**Calculated elastic constant C12, Poisson's ratio, elastic constant C13 and elastic constant C33 for crystals of space group R-3m that contain oxygen**

This table lists the elastic constant C12, Poisson's ratio, elastic constant C13 and elastic constant C33 of 13 crystals of space group R-3m that contain oxygen, calculated with MACE-MPA-0 in MACE.

| crystal | C12 (GPa) | Poisson's ratio | C13 (GPa) | C33 (GPa) |
|---|---|---|---|---|
| HfTaO4 | 198.83 | 0.36 | 254.5 | 339.81 |
| Co2Ni3O5 | 117.90 | 0.27 | 119.4 | 331.55 |
| HfVO4 | 188.52 | 0.35 | 214.0 | 330.48 |
| HfNbO4 | 185.78 | 0.35 | 239.5 | 323.97 |
| Sc4Cu3AgO8 | 72.39 | 0.36 | 88.2 | 319.86 |
| Hf5CO4 | 205.11 | 0.34 | 194.6 | 317.02 |
| LuCuO2 | 71.84 | 0.35 | 92.8 | 280.92 |
| Zr2Hf2GeO10 | 157.37 | 0.33 | 197.8 | 280.66 |
| InAgO2 | 53.63 | 0.35 | 67.8 | 268.01 |
| Hf2BO | 110.10 | 0.28 | 102.7 | 265.83 |
| Li3NbGa3O8 | 90.13 | 0.30 | 32.5 | 147.22 |
| Sn2SO3 | 38.82 | 0.28 | 38.7 | 136.62 |
| ScSiO | 31.80 | 0.23 | 45.6 | 118.49 |

- Crystals with a higher elastic constant C33 tend to have a higher elastic constant C13 as well, although the relation is not strict.
- The tendency does not hold for Sc4Cu3AgO8 and Zr2Hf2GeO10. Although the elastic constant C33 of Sc4Cu3AgO8 is higher (319.86 GPa compared with 280.66 GPa), its elastic constant C13, 88.2 GPa, is lower than that of Zr2Hf2GeO10, 197.8 GPa.
- A further exception concerns Co2Ni3O5 and HfNbO4. Co2Ni3O5 has the higher elastic constant C33 (331.55 GPa against 323.97 GPa), yet its elastic constant C13 is lower (119.4 GPa against 239.5 GPa).
- Within the table, the elastic constant C33 is highest for HfTaO4, at 339.81 GPa, and lowest for ScSiO, at 118.49 GPa.